### Mean nearest-neighbour distance and band gap of sheets that contain scandium

This table holds calculated values for 9 sheets that contain scandium. It gives their mean nearest-neighbour distance and band gap. PBEsol in VASP 6.6.1 was used.

| crystal | mean nearest-neighbour distance (Å) | band gap (eV) |
|---|---|---|
| ScSb3Te6 | 2.93 | 0.69 |
| Sc2Te3 | 2.85 | 0.39 |
| Sc2GeTe2S2 | 2.65 | 0.00 |
| Sc2As2Te5S | 2.64 | 0.37 |
| Sc6TeSe3S5 | 2.58 | 1.12 |
| Sc2ZnSe4 | 2.53 | 0.99 |
| ScTeCl | 2.44 | 2.01 |
| Sc4CCl4O | 2.37 | 0.00 |
| Sc4NCl4O | 2.35 | 0.00 |

Knowing the mean nearest-neighbour distance does not help to predict the band gap in this set.